## Lattice parameter a and density of states near the Fermi level calculated for crystals of space group R3m that contain antimony

The table lists the lattice parameter a and density of states near the Fermi level of 13 crystals of space group R3m that contain antimony, as calculated with LDA in VASP.

```
crystal    a (Å)  DOS within 0.2 eV of the Fermi level (states/eV per atom)
Al4Sb2AsN   3.92                                                      0.202
GaInSb2     4.43                                                      0.026
Ga4Sb2AsN   3.94                                                      0.203
In4Sb2AsN   4.19                                                      0.216
AlBSbAs     3.26                                                      0.342
GeBiSbSe4   3.83                                                      0.370
PdSnSb2     4.21                                                      0.408
CoSnSb2     4.18                                                      0.819
Al3Sb2As5   3.97                                                      0.273
InBSbAs     3.28                                                      0.366
B4Sb2AsN    3.40                                                      0.100
NiSnSb2     4.17                                                      0.614
GaBSb2      3.96                                                      0.061
```

The density of states near the Fermi level ranges from 0.026 states/eV per atom for GaInSb2 to 0.819 states/eV per atom for CoSnSb2. Within this set of crystals, the density of states near the Fermi level shows no evident dependence on the lattice parameter a. Along B4Sb2AsN 0.100 states/eV per atom, Al4Sb2AsN 0.202 states/eV per atom, Ga4Sb2AsN 0.203 states/eV per atom, In4Sb2AsN 0.216 states/eV per atom, where only one element changes down a group of the periodic table, the density of states near the Fermi level increases steadily. For the 3 crystals that contain tin, the density of states near the Fermi level averages 0.614 states/eV per atom, whereas the remaining crystals average 0.216 states/eV per atom. A close match in the lattice parameter a is found between PdSnSb2 and CoSnSb2 (4.21 Å and 4.18 Å). Their densities of states near the Fermi level, 0.408 states/eV per atom and 0.819 states/eV per atom, are clearly apart.